## Data set of crystals of the WC type: Debye temperature and lattice parameter a

Each row of the table is one of 9 crystals of the WC type, and the columns give its Debye temperature and lattice parameter a. The numbers were calculated in VASP with PBEsol.

```
crystal  elastic Debye temperature (K)  a (Å)
AuPt                               223  2.783
WGe                                374  3.174
PbTe                               125  4.334
ZnAg                               263  2.860
AuRu                               269  2.760
SnS                                196  3.778
CrC                               1039  2.672
ZrTe                               329  3.738
FePd                               380  2.673
```

The Debye temperature and the lattice parameter a mostly move in opposite directions: a higher Debye temperature usually comes with a smaller lattice parameter a. ZrTe and AuPt go against this tendency. ZrTe has the higher Debye temperature of the two (329 K against 223 K), yet its lattice parameter a (3.738 Å) is larger than that of AuPt (2.783 Å).